**Calculated density and mean nearest-neighbour distance: crystals of three elements**

This table covers 13 crystals of three elements. For each crystal it gives density and mean nearest-neighbour distance, as calculated with PET-OMAD-S in UPET.

| crystal | density (g/cm³) | mean nearest-neighbour distance (Å) |
|---|---|---|
| Mg4Au3Rh (Im-3m) | 9.99 | 2.7743 |
| Ge2TeS (Pm) | 5.22 | 2.5443 |
| LiAuSb (P4_222) | 8.21 | 2.7637 |
| HfNb3N4 (Pm-3m) | 9.97 | 2.2029 |
| NiIr3Si8 (Pm-3m) | 8.13 | 2.3728 |
| HfTiC2 (Pmmn) | 9.35 | 2.1919 |
| MgZn3O4 (Cm) | 4.99 | 1.9688 |
| ScBN2 (R3) | 3.00 | 1.6111 |
| Al5InAs6 (P31m) | 4.09 | 2.4688 |
| LaAgSb2 (P4/nmm) | 7.99 | 3.0245 |
| TiWN2 (R-3m) | 11.22 | 2.1158 |
| CuRh2Se4 (spinel) | 7.30 | 2.3989 |
| AlInS3 (Cc) | 3.33 | 2.2735 |

The density ranges from 3.00 g/cm³ for ScBN2 to 11.22 g/cm³ for TiWN2. No clear link between the mean nearest-neighbour distance and the density appears in these data.